**Point defects in crystals that contain aluminium: calculated distance to the site's neighbours, maximum gap near the Fermi level and change in volume per atom**

The table lists distance to the site's neighbours, maximum gap near the Fermi level and change in volume per atom for 11 point defects in crystals that contain aluminium, all calculated at the PBE level with GPAW.

| crystal | crystal structure | defect | mean distance to neighbours (Å) | max. gap near the Fermi level (eV) | change in volume (%) |
|---|---|---|---|---|---|
| Al2AsP | Pm | 16.7% C | 2.025 | 0.953 | -4.5 |
| Al8As5P3 | Cm | S-doped, cell of 32 atoms | 2.463 | 1.235 | -1.1 |
| Ga3AlAs4 | Amm2 | Si-doped, cell of 32 atoms | 2.449 | 0.323 | 0.5 |
| AlIn2As2P | Cm | 25% Si | 2.548 | 0.309 | 0.7 |
| AlInAsP | Pmm2 | 25% S, −1.5% biaxial strain in the (001) plane | 2.555 | 0.378 | 1.1 |
| GaAlAs2 | I-4m2 | Hg-doped, cell of 32 atoms | 2.634 | 0.268 | 1.3 |
| Al4In3As3P4 | R3m | Te-doped, cell of 42 atoms | 2.734 | 0.594 | 1.6 |
| AlCuS2 | I-42d | Cl-doped, cell of 32 atoms | 2.956 | 1.118 | 2.1 |
| Al2InN3 | Cmc2_1 | 16.7% O | 2.014 | 0.838 | 2.6 |
| Zn2AlCuSe4 | I-42m | Pb-doped, cell of 32 atoms | 2.789 | 0.242 | 3.1 |
| Al2S3 | R-3c | I-doped, cell of 30 atoms | 2.873 | 1.877 | 4.3 |

- Within this set, the maximum gap near the Fermi level cannot be read off from the distance to the site's neighbours.
- Between Pb-doped Zn2AlCuSe4 (0.242 eV) and I-doped Al2S3 (1.877 eV) lies the whole spread of maximum gap near the Fermi level in this table.
- The distance to the site's neighbours hardly separates S-doped Al8As5P3 (2.463 Å) from Si-doped Ga3AlAs4 (2.449 Å), yet the maximum gap near the Fermi level does: 1.235 eV against 0.323 eV.